Crystals that contain indium and their calculated Fermi velocity and density of states near the Fermi level

This table reports calculated Fermi velocity and density of states near the Fermi level for 10 crystals that contain indium. The calculations were made with PBE+D3(BJ) in CP2K. All structures had first been relaxed using PBEsol.

| crystal | structure | mean Fermi velocity (×10⁵ m/s) | DOS within 0.2 eV of the Fermi level (states/eV per atom) |
|---|---|---|---|
| LiInAg2 | Heusler | 12.804 | 0.267 |
| In2Au | antifluorite | 11.535 | 0.342 |
| LuInCu2 | Heusler | 7.319 | 0.321 |
| InAlSb2 | P-6m2 | 5.760 | 0.652 |
| InAuSeS | R3m | 5.613 | 0.456 |
| LaGaIn | P-6m2 | 5.497 | 0.513 |
| AlInAs2 | P-6m2 | 4.575 | 0.473 |
| InCuSeS | R3m | 4.251 | 0.461 |
| In2AsN | P3m1 | 3.899 | 0.189 |
| InAgSeS | R3m | 3.892 | 0.242 |

- No clear trend links the densities of states near the Fermi level in the table to the Fermi velocities.
- The series InCuSeS 0.461 states/eV per atom, InAgSeS 0.242 states/eV per atom, InAuSeS 0.456 states/eV per atom differs in one element only, taken from successive rows of one group. The density of states near the Fermi level rises at some steps and falls at others.
- Among these crystals, the density of states near the Fermi level reaches its maximum of 0.652 states/eV per atom for InAlSb2 and its minimum of 0.189 states/eV per atom for In2AsN.